This page collects the minimum direct gap, lattice parameter c and volume per atom of 7 crystals of space group R-3m that contain oxygen, as calculated with WC in GPAW.

\begin{tabular}{lrrr}
\hline
crystal & minimum direct gap (eV) & c (Å) & volume per atom (Å³) \\
\hline
InCuO2 & 0.7 & 17.3662 & 13.7 \\
NaCoO2 & 1.0 & 15.4326 & 9.4 \\
InAgO2 & 1.0 & 18.8274 & 14.6 \\
LiCoO2 & 1.1 & 13.9347 & 8.1 \\
GaAgO2 & 1.8 & 18.5932 & 12.1 \\
MgZnO2 & 2.9 & 14.6151 & 9.5 \\
NaScO2 & 4.7 & 16.2549 & 11.6 \\
\hline
\end{tabular}

The lattice parameter c and the volume per atom go roughly together in this table, in that a larger lattice parameter c usually comes with a larger volume per atom. Comparing NaCoO2 and MgZnO2 shows an exception. The lattice parameter c is larger for NaCoO2 (15.4326 Å) than for MgZnO2 (14.6151 Å). The volume per atom, however, is smaller for NaCoO2 (9.4 Å³) than for MgZnO2 (9.5 Å³). InAgO2 has the largest volume per atom in the table, at 14.6 Å³, while LiCoO2 has the smallest volume per atom, at 8.1 Å³.